## Maximum atomic spin moment and density of states near the Fermi level of films with (001) faces

The following table holds calculated values. It gives the maximum atomic spin moment and density of states near the Fermi level for 7 films with (001) faces. The calculations used r2SCAN in the unnamed plane-wave code. The geometries come from an earlier relaxation with PBE, a separate method.

```
crystal       crystal structure                   film  max. spin moment of an atom (μB)  DOS within 0.2 eV of the Fermi level (states/eV per atom)
Ti3BSe2(001)                  –  9 Å, B at the surface                              0.79                                                        0.5
FeGe(001)                 P2_13                  9.3 Å                              2.56                                                        0.6
Mn2SiGe(001)               P2_1                 13.8 Å                              3.32                                                        0.4
Fe2Ni(001)               I4/mmm                 11.1 Å                              3.06                                                        0.8
Ni3Pt(001)                 C2/m                  8.5 Å                              0.97                                                        1.0
Fe(001)                     bcc                  4.3 Å                              3.20                                                        1.0
VO2(001)                 rutile                  5.7 Å                              0.90                                                        0.4
```

Of the crystals in the table, 3 contain iron. For these, the density of states near the Fermi level averages 0.8 states/eV per atom. For the rest, it averages 0.6 states/eV per atom. In this table, the density of states near the Fermi level and the maximum atomic spin moment show no clear relation.